### Band gap and ionisation energy for films with (010) faces

Calculated values of band gap and ionisation energy are reported here for 13 films with (010) faces. They were obtained with the unnamed code at the r2SCAN level. Structural relaxation had been carried out with PBE before the present calculations.

```
crystal           crystal structure                     film  band gap (eV)  ionisation energy (eV)
ZrO2(010)                    P2_1/c                    7.9 Å            2.6                    3.85
Sc3Al2N5(010)                  Immm                    4.4 Å            1.7                    3.92
SiGe2Pb(010)                     Cm                    4.2 Å            0.5                    4.81
SiGe(010)                      Amm2          5.9 Å, H-capped            1.6                    4.84
Nb2Se3(010)                  P2_1/m                    5.2 Å            0.4                    4.86
AlGaInBSb4(010)                  Cm                    8.5 Å            1.0                    5.00
GaIn5As6(010)                    Cm                    6.5 Å            0.8                    5.11
Al2Ga3SbAs4(010)               Imm2                    4.1 Å            1.4                    5.18
Mg3Zn4Co2O9(010)                  –  15 Å, Co at the surface            0.7                    5.31
K2Au2GeSe4(010)                Fddd                   14.0 Å            1.7                    5.40
Cd2HgTe2Se(010)                Imm2                    4.6 Å            1.8                    5.55
Ga3InN4(010)                     Cm                    8.3 Å            1.4                    5.77
MgCd3O4(010)                     Cm                    7.1 Å            1.5                    6.04
```

No clear relation between the band gap and the ionisation energy is apparent in this table. The values of ionisation energy span the interval between 3.85 eV, for ZrO2(010), and 6.04 eV, for MgCd3O4(010).